**Log entry: minimum direct gaps of crystals of space group I-4m2 that contain arsenic**

This entry collects minimum direct gaps of 15 crystals of space group I-4m2 that contain arsenic. We calculated everything with HSE06, using VASP 6.6.1. Structures come from an earlier relaxation with r2SCAN. Mean atomic mass is worked out from the formula, not computed in the runs.

| crystal | mean atomic mass (u) | minimum direct gap (eV) |
|---|---|---|
| In3SbAs2 | 103 | 0.208 |
| GaIn2SbAs2 | 95 | 0.243 |
| In2CuAsS2 | 72 | 0.662 |
| Ga3In2As5 | 81 | 0.779 |
| AlIn4As5 | 86 | 0.805 |
| Ga3SbAs2 | 80 | 0.904 |
| Ga2BAsP2 | 48 | 1.216 |
| Al2GaSbAs2 | 66 | 1.703 |
| Ga3As2P | 65 | 1.812 |
| Al3SbAs2 | 59 | 1.880 |
| Al3Ga2As5 | 60 | 1.990 |
| Al2GaAs3 | 58 | 2.124 |
| Al2GaAsP2 | 43 | 2.502 |
| Al2InAsP2 | 51 | 2.506 |
| Al3AsP2 | 36 | 2.595 |

Roughly speaking, mean atomic mass runs against minimum direct gap: a larger minimum direct gap mostly goes with a lower mean atomic mass. Not every pair follows it. For Al3Ga2As5 the minimum direct gap is 1.990 eV and for Ga2BAsP2 it is 1.216 eV, but the mean atomic mass of Al3Ga2As5 (60 u) is higher than that of Ga2BAsP2 (48 u). Same story for AlIn4As5 versus In2CuAsS2. The minimum direct gap of AlIn4As5 is larger, 0.805 eV compared with 0.662 eV, but its mean atomic mass is higher, at 86 u against 72 u for In2CuAsS2. The minimum direct gap runs from 0.208 eV for In3SbAs2 up to 2.595 eV for Al3AsP2. Where only one element changes down a group, the minimum direct gap goes down every time: Al3SbAs2 1.880 eV, Ga3SbAs2 0.904 eV, In3SbAs2 0.208 eV. On average, the minimum direct gap is 2.013 eV for the 8 crystals that contain aluminium and 0.832 eV for the others.

Keep in mind that these calculations say nothing about whether every crystal here can actually be made. Some exist only on paper.